### Crystals of three elements: density and mean nearest-neighbour distance

For 9 crystals of three elements, the density and mean nearest-neighbour distance were calculated with PET-OMat-S, using UPET 0.3.1. The values are given in the table below. The mean atomic mass is determined by the formula alone and does not come from the calculations.

```
crystal   structure  mean atomic mass (u)  density (g/cm³)  mean nearest-neighbour distance (Å)
Co3PtRh2         Cm                    96           12.326                                2.558
AuPd3Sn2      P-3m1                   126           11.686                                2.763
GaNiCu         P3m1                    64            8.400                                2.493
Si2Pb3C3       P3m1                    89            7.691                                2.150
Li2AlPt       F-43m                    59            7.096                                2.617
La2Ta2O9       C2/m                    60            6.631                                2.018
Hf3Si3N8         Pm                    52            6.385                                1.829
GaFe2O4      spinel                    35            5.425                                1.950
MgZn4O5        P3m1                    37            4.908                                2.001
```

The mean nearest-neighbour distance ranges from 1.829 Å for Hf3Si3N8 to 2.763 Å for AuPd3Sn2. For most entries, a higher density is accompanied by a larger mean nearest-neighbour distance. An exception is found in GaNiCu and Li2AlPt: GaNiCu has the higher density of the two (8.400 g/cm³ against 7.096 g/cm³), yet its mean nearest-neighbour distance is smaller than that of Li2AlPt (2.493 Å against 2.617 Å).